## Defect formation energy and density of states near the Fermi level calculated for point defects in crystals that contain boron

What follows is a table of 12 point defects in crystals that contain boron. The defect formation energy and density of states near the Fermi level given for each were calculated in the unnamed plane-wave code with r2SCAN.

\begin{tabular}{lrrrr}
\hline
crystal & crystal structure & defect & defect formation energy (eV) & DOS within 0.4 eV of the Fermi level (states/eV per atom) \\
\hline
Lu2AlGaB8 & Amm2 & Ga-on-Lu antisite, cell of 24 atoms & 5.2 & 0.15 \\
TiNbB2 & Amm2 & Nb vacancy, cell of 27 atoms & 5.2 & 0.43 \\
MoB4 & Immm & Mo vacancy, cell of 39 atoms & 4.2 & 0.17 \\
MgAl3B8 & Pmmm & C interstitial, cell of 49 atoms & 3.4 & 0.09 \\
RuB2 & Pmmn & B interstitial, cell of 25 atoms & 3.1 & 0.26 \\
AlMoB & Cmcm & Al-on-B antisite, cell of 30 atoms & 2.7 & 0.20 \\
LaRh3B2 & P6/mmm & La vacancy, cell of 35 atoms & 2.6 & 0.39 \\
WMoB & P3m1 & B vacancy, cell of 26 atoms & 2.3 & 0.46 \\
GaB6As & C2 & B vacancy (site 3 of 12), cell of 31 atoms & 2.3 & 0.11 \\
TiNbB4 & P6/mmm & Nb vacancy, cell of 53 atoms & 2.3 & 0.20 \\
AlBSb2 & R3m & Al vacancy, cell of 27 atoms & 1.1 & 0.18 \\
TaB & rock salt & B vacancy, cell of 31 atoms & 0.2 & 0.23 \\
\hline
\end{tabular}

The density of states near the Fermi level spans a range from 0.09 states/eV per atom for the C interstitial in MgAl3B8 up to 0.46 states/eV per atom for the B vacancy in WMoB. The defect formation energy and the density of states near the Fermi level do not appear to be related in any clear way for these crystals. Averaged over the 4 crystals that contain aluminium, the density of states near the Fermi level comes to 0.15 states/eV per atom, compared with 0.28 states/eV per atom for the rest. All defects considered here are neutral. Their energies refer to exchange of atoms with the pure elements.